**Calculated maximum atomic spin moments of crystals of the CsCl type**

For 6 crystals of the CsCl type, the table gives the maximum atomic spin moments. These are calculated values, obtained with MS2 in GPAW 26.7.0. Structure relaxation had been done separately, with PBEsol. The mean atomic mass is included for reference and follows from the formula, not from any calculation.

```json
[
  {"crystal": "AlFe", "max. spin moment of an atom (μB)": 0.6, "mean atomic mass (u)": 41.41},
  {"crystal": "CoSi", "max. spin moment of an atom (μB)": 0.9, "mean atomic mass (u)": 43.51},
  {"crystal": "CoGe", "max. spin moment of an atom (μB)": 0.9, "mean atomic mass (u)": 65.78},
  {"crystal": "FeRh", "max. spin moment of an atom (μB)": 3.2, "mean atomic mass (u)": 79.38},
  {"crystal": "MnAu", "max. spin moment of an atom (μB)": 3.9, "mean atomic mass (u)": 125.95},
  {"crystal": "CoPt", "max. spin moment of an atom (μB)": 2.0, "mean atomic mass (u)": 127.01}
]
```

Crystals with a higher mean atomic mass mostly have a larger maximum atomic spin moment as well, though the trend is not strict. One exception is CoPt, with a mean atomic mass of 127.01 u and a maximum atomic spin moment of 2.0 μB, compared with FeRh, with a mean atomic mass of 79.38 u and a maximum atomic spin moment of 3.2 μB. Its mean atomic mass is higher, but its maximum atomic spin moment is smaller.